## Overview of the calculated distance to the site's neighbours and change in volume per atom of point defects in crystals that contain magnesium

The distance to the site's neighbours and change in volume per atom of 19 point defects in crystals that contain magnesium are listed in the table below. All values were calculated with r2SCAN in VASP 6.6.1.

| crystal | crystal structure | defect | mean distance to neighbours (Å) | change in volume (%) |
|---|---|---|---|---|
| MgZn3Cd4O8 | Pm | 12.5% Ga | 1.89 | −1.7 |
| MgF2 | P3_121 | 5.56% O | 1.95 | 1.1 |
| MgTiN2 | Pnma | 12.5% V | 2.00 | −0.5 |
| MgTiO3 | R-3 | 12.5% Nb | 2.00 | 1.1 |
| Mg2AlIN2 | I-4m2 | Co-doped, cell of 30 atoms | 2.05 | −0.4 |
| CaMgF4 | I4_1md | Cu-doped, cell of 24 atoms | 2.08 | −4.3 |
| Mg4Zn3O7 | R3m | 14.3% N | 2.16 | 1.0 |
| MgZn2CdO4 | Amm2 | Ag-doped, cell of 32 atoms | 2.21 | −0.7 |
| Mg3ZnO4 | P3m1 | Au-doped, cell of 32 atoms | 2.22 | 2.0 |
| MgCr2S4 | spinel | 12.5% Pd | 2.46 | 0.3 |
| MgCdS2 | P3m1 | P-doped, cell of 36 atoms | 2.56 | 0.5 |
| MgZnO2 | P3m1 | 16.7% Cl | 2.62 | 12.5 |
| Mg8Se5S3 | R3m | 11.1% As | 2.62 | 0.8 |
| MgCdHgTe3 | P3m1 | Al-doped, cell of 36 atoms | 2.65 | −0.2 |
| MgPt5P | P4/mmm | Ag-doped, cell of 28 atoms | 2.83 | 0.7 |
| Mg6GaCu | Amm2 | Mn-doped, cell of 32 atoms | 2.93 | −1.0 |
| LaMg2 | cubic Laves | Ag-doped, cell of 24 atoms | 3.01 | −1.7 |
| Mg5In | P-62m | Si-doped, cell of 36 atoms | 3.09 | −1.3 |
| Ca2Mg4Bi3As | P3m1 | 25% In | 3.25 | 3.2 |

A clear correlation between change in volume per atom and distance to the site's neighbours is not found in the present data. The change in volume per atom is largest for MgZnO2 with 16.7% Cl (12.5 %) and smallest for Cu-doped CaMgF4 (−4.3 %).